Using CP2K 2026.2 at the optB88-vdW level, we obtained the mean nearest-neighbour distance and band gap of 9 crystals of space group Cm that contain sulfur, as listed below.

```
crystal        mean nearest-neighbour distance (Å)  band gap (eV)
HfPt2TeS5                                   2.4696            0.0
MoSn2Se3S3                                  2.5534            0.0
ZrMoS4                                      2.4751            0.0
Bi3SbTe2Se2S2                               2.9123            0.2
GeSn2Se3S3                                  2.6042            0.4
PtSn2Se3S3                                  2.5705            0.6
ZrHf2Se2S4                                  2.5787            0.7
Cd4SeS3                                     2.5893            0.7
W2SeS3                                      2.4429            1.0
```

For these crystals, knowing the band gap gives little indication of the mean nearest-neighbour distance.